# Calculated surface energy and mean nearest-neighbour distance of films with (110) faces

This page collects calculated surface energy and mean nearest-neighbour distance for 17 films with (110) faces. The calculations used SevenNet-0 as implemented in SevenNet.

```
crystal        crystal structure    film  surface energy (J/m²)  mean nearest-neighbour distance (Å)
HgTe(110)            zinc blende  11.7 Å                  0.079                                 2.83
In4Au(110)                  Ccce   5.7 Å                  0.268                                 2.82
KCl(110)               rock salt  11.3 Å                  0.281                                 3.12
InSb(110)            zinc blende  11.7 Å                  0.321                                 2.84
PbSe(110)              rock salt   6.6 Å                  0.421                                 3.01
FeHgPt2(110)              P4/mmm   8.1 Å                  0.596                                 2.61
BeSnP2(110)                I-42d   3.8 Å                  0.632                                 2.22
TiVGe4(110)                 F222   4.3 Å                  0.767                                 2.61
WSiGe(110)                  I4mm  18.4 Å                  0.942                                 2.58
Ni2AuSn(110)             Heusler   6.6 Å                  1.002                                 2.61
CeS(110)               rock salt   4.0 Å                  1.047                                 2.76
TiO2(110)               I4_1/amd   4.0 Å                  1.320                                 1.83
MnRh(110)              CsCl type   8.5 Å                  1.534                                 2.58
Co2NiPd(110)                Pmmm   6.2 Å                  1.564                                 2.47
ScTaMnCo(110)               P4mm  10.8 Å                  1.705                                 2.57
CoMoSi(110)         half-Heusler   3.9 Å                  1.912                                 2.19
AlCo(110)              CsCl type  12.1 Å                  1.986                                 2.43
```

At the two ends of the mean nearest-neighbour distance range are KCl(110), with 3.12 Å, and TiO2(110), with 1.83 Å. The surface energy and the mean nearest-neighbour distance tend to move in opposite directions: where the surface energy is higher, the mean nearest-neighbour distance is usually smaller. The tendency does not hold for MnRh(110) and BeSnP2(110). With a surface energy of 1.534 J/m² against 0.632 J/m², MnRh(110) still has a mean nearest-neighbour distance of 2.58 Å, which is larger than the 2.22 Å of BeSnP2(110).